# Notes on change in volume per atom, maximum atomic spin moment and distance to the site's neighbours of point defects in crystals that contain rhodium

Below are the change in volume per atom, maximum atomic spin moment and distance to the site's neighbours for 6 point defects in crystals that contain rhodium. All values are my own calculations, done with PBE in Quantum ESPRESSO.

| crystal | crystal structure | defect | change in volume (%) | max. spin moment of an atom (μB) | mean distance to neighbours (Å) |
|---|---|---|---|---|---|
| CoRh | WC type | 12.5% Pd | 2.0 | 2.0 | 2.6890 |
| AlRh | CsCl type | Mn-doped, cell of 32 atoms | 0.3 | 3.7 | 2.6336 |
| FeRh | CsCl type | 25% Mn | 1.4 | 3.7 | 2.6203 |
| Al2CoRh | P4/mmm | 25% Ni | 0.5 | 0.4 | 2.5152 |
| CaRh2O4 | spinel | 12.5% F | 2.6 | 0.5 | 2.3253 |
| RhF3 | R-3c | 16.7% O | −0.9 | 0.4 | 1.8709 |

As a rule in this table, a larger maximum atomic spin moment goes together with a larger distance to the site's neighbours. An exception is FeRh with 25% Mn: its maximum atomic spin moment is larger than that of CoRh with 12.5% Pd (3.7 μB against 2.0 μB), yet its distance to the site's neighbours is smaller (2.6203 Å against 2.6890 Å).